**Table of densities: crystals of two elements**

The table below lists the densities of 9 crystals of two elements, calculated at the LDA level with the unnamed plane-wave code. The mean atomic mass column comes from the formula alone and involves no calculation.

```
crystal    structure  mean atomic mass (u)  density (g/cm³)
LiMg3          Fm-3m                 19.96            1.627
CaZn       rock salt                 52.73            3.344
TiCo2    cubic Laves                 55.24            8.061
LaP        rock salt                 84.94            5.315
SbAs             R3m                 98.34            6.660
AgI      zinc blende                117.39            6.095
Pt3Ge2          Cmcm                146.10           15.488
RbBi       CsCl type                147.22            6.693
LaBi       rock salt                173.94            8.389
```

A higher mean atomic mass tends to go with a higher density, although not in every case. This does not hold for every pair. AgI has the higher mean atomic mass (117.39 u against 55.24 u for TiCo2), yet its density is lower: 6.095 g/cm³ against 8.061 g/cm³.

AgI has heavier atoms than TiCo2 yet the lower density. This is due to its larger volume per atom, 32.0 Å³ as opposed to 11.4 Å³. The mean atomic mass hardly differs between Pt3Ge2 and RbBi (146.10 u, 147.22 u), whereas the density does (15.488 g/cm³, 6.693 g/cm³). The density ranges from 1.627 g/cm³ for LiMg3 to 15.488 g/cm³ for Pt3Ge2.